# Results for films with (11-20) faces: electron affinity, ionisation energy and minimum direct gap

The table lists the electron affinity, ionisation energy and minimum direct gap of 9 films with (11-20) faces, which I calculated with rSCAN in VASP. All structures come from an earlier relaxation with PBEsol.

```
crystal          crystal structure    film  electron affinity (eV)  ionisation energy (eV)  minimum direct gap (eV)
GaAlN2(11-20)                 R-3m   7.3 Å                    4.66                    4.83                      0.2
BiSb(11-20)                    R3m  13.3 Å                    4.30                    4.62                      0.4
Ge2SnSe3(11-20)               P3m1   8.0 Å                    4.07                    4.95                      1.0
AlGaSbAs(11-20)                R3m   8.4 Å                    4.12                    5.18                      1.3
AlInAs2(11-20)                 R3m   8.3 Å                    4.03                    5.48                      1.7
TlBiS2(11-20)                 R-3m   8.2 Å                    3.20                    4.92                      1.8
CsLuS2(11-20)             P6_3/mmc   9.9 Å                    1.66                    4.18                      2.5
Mg4TeS3(11-20)                P3m1   6.2 Å                    2.85                    5.97                      3.1
LiAlO2(11-20)                 R-3m   8.4 Å                    2.05                    6.18                      4.1
```

Crystals with a larger minimum direct gap mostly have a smaller electron affinity. An exception to this tendency: AlGaSbAs(11-20) has a minimum direct gap of 1.3 eV, above the 1.0 eV of Ge2SnSe3(11-20), but its electron affinity (4.12 eV) is larger than that of Ge2SnSe3(11-20) (4.07 eV).